# Overview of the calculated elastic constant C13 and formation energy of crystals that contain phosphorus

Calculations with PET-OMat-S, carried out in UPET 0.3.1, provided the elastic constant C13 and formation energy of the 12 crystals that contain phosphorus given in the table.

```
crystal,structure,C13 (GPa),formation energy (eV/atom)
AlIn4As2P3,R3m,30,-0.2670
Al2Ga2PN3,P3m1,79,-0.6955
LiRuP,P-62m,105,-0.6198
Ga2SbP,P-4m2,37,-0.2120
ZnRuP2,R3m,73,-0.0680
Al2In5As3P4,R3m,32,-0.2867
Al2Ga3In3P8,P3m1,34,-0.3669
AlInP2,R3m,38,-0.4038
B4PN3,P3m1,128,-0.6501
Ga2InBi2P,P3m1,27,0.0344
MnFeP,P-62m,137,-0.5953
MnCrBiP,P3m1,34,0.0068
```

The formation energy is highest for Ga2InBi2P (0.0344 eV/atom) and lowest for Al2Ga2PN3 (-0.6955 eV/atom). Where the formation energy is higher, the elastic constant C13 is mostly lower. An exception to this trend is ZnRuP2: its formation energy is higher than that of Al2Ga3In3P8 (-0.0680 eV/atom vs -0.3669 eV/atom), yet its elastic constant C13 is higher (73 GPa vs 34 GPa).